Calculations with PBE+D3(BJ) in VASP provide the outward shift of the neighbours and gap between filled and empty levels of 13 point defects in crystals that contain antimony, which are set out in the table below.

| crystal | crystal structure | defect | mean outward shift of neighbours (Å) | gap between filled and empty levels (eV) |
|---|---|---|---|---|
| Sb4Se3S3 | Pm | Se vacancy (site 5 of 6), cell of 39 atoms | -0.2 | 0.436 |
| Bi5SbTe6 | P3m1 | Te vacancy (site 3 of 6), cell of 35 atoms | -0.2 | 0.000 |
| Sb2TeSe2 | R3m | Se vacancy (6-fold site), cell of 34 atoms | -0.1 | 0.405 |
| Bi2Sb2Te3Se3 | R3m | Se vacancy (site 2 of 3), cell of 29 atoms | -0.1 | 0.267 |
| Sb2Se3 | R-3m | Se vacancy (6-fold site), cell of 34 atoms | -0.1 | 0.000 |
| Sb2As2Te3Se3 | Cm | As-on-Sb antisite (site 1 of 2), cell of 30 atoms | -0.1 | 0.291 |
| BiSb3Te4S2 | R3m | S vacancy (next to 3 Sb), cell of 29 atoms | -0.1 | 0.042 |
| Sb2Te3 | R-3m | Te vacancy (3-fold site), +3% biaxial strain in the (0001) plane, cell of 34 atoms | -0.1 | 0.132 |
| BiSb3Se6 | R3m | Sb vacancy (site 2 of 3), cell of 29 atoms | 0.0 | 0.000 |
| BiSb3Te6 | R3m | Bi-on-Sb antisite (site 1 of 3), cell of 30 atoms | 0.1 | 0.022 |
| Sb4Te5S | P1 | Sb vacancy (site 1 of 4), cell of 29 atoms | 0.2 | 0.000 |
| SbSI | Pnma | I-on-S antisite, cell of 24 atoms | 0.2 | 0.000 |
| SbOF | Pnma | Sb vacancy, cell of 23 atoms | 0.3 | 0.449 |

No clear relation between the outward shift of the neighbours and the gap between filled and empty levels emerges from these results.